Listed are 20 point defects in crystals that contain nitrogen with their change in volume per atom and distance to the site's neighbours, each calculated with SevenNet-0 in SevenNet 0.13.0.

| crystal | crystal structure | defect | change in volume (%) | mean distance to neighbours (Å) |
|---|---|---|---|---|
| Hf3Ti2N5 | C2/m | O-doped, cell of 30 atoms | 0.181 | 2.2791 |
| Zr3HfN4 | P-6m2 | C-doped, cell of 32 atoms | 0.442 | 2.2978 |
| AlBN2 | Pmc2_1 | 25% Hg | 5.727 | 2.1251 |
| AlGaB2N4 | P3m1 | C-doped, cell of 32 atoms | 0.881 | 1.6036 |
| NbNO | P2_1/c | Cl-doped, cell of 24 atoms | 3.820 | 2.4111 |
| Li4HN | I4_1/a | C-doped, cell of 24 atoms | 3.775 | 2.1719 |
| HfTiN | Cmmm | O-doped, cell of 24 atoms | -0.633 | 2.2031 |
| P3N5 | Imm2 | 16.7% Si | 2.679 | 1.6961 |
| TaMoN2 | P3m1 | 6.25% C | 0.633 | 2.1981 |
| Hf2Ti3N5 | R-3m | 20% C | 1.465 | 2.1975 |
| ZnSiN2 | Pna2_1 | Cu-doped, cell of 32 atoms | -0.280 | 2.0726 |
| RbScCdN2 | P-4m2 | 25% Ti | 2.390 | 2.0339 |
| Sc3Al2N5 | R-3m | 16.7% Zn | 1.567 | 2.2333 |
| InAlN2 | Cm | 6.25% O | -0.104 | 2.1266 |
| Si5GeN8 | R-3m | Ga-doped, cell of 28 atoms | 2.139 | 2.0083 |
| GaAlN2 | P3m1 | Si-doped, cell of 36 atoms | -0.636 | 1.7904 |
| AlGaIn2N4 | Pm | Pb-doped, cell of 32 atoms | 3.207 | 2.2500 |
| Zr2Hf2N3 | R3m | Nb-doped, cell of 28 atoms | -0.354 | 2.2586 |
| SiGe5N8 | Pm | Sb-doped, cell of 28 atoms | 2.839 | 2.0163 |
| Ti3CN2 | P-3m1 | 8.33% Hf | 2.008 | 2.2013 |

The distance to the site's neighbours does not follow the change in volume per atom in any clear way here. The 5 crystals that contain hafnium have a mean change in volume per atom of 0.220 %, the others one of 2.043 %. At the extremes of change in volume per atom stand AlBN2 with 25% Hg with 5.727 % and Si-doped GaAlN2 with -0.636 %.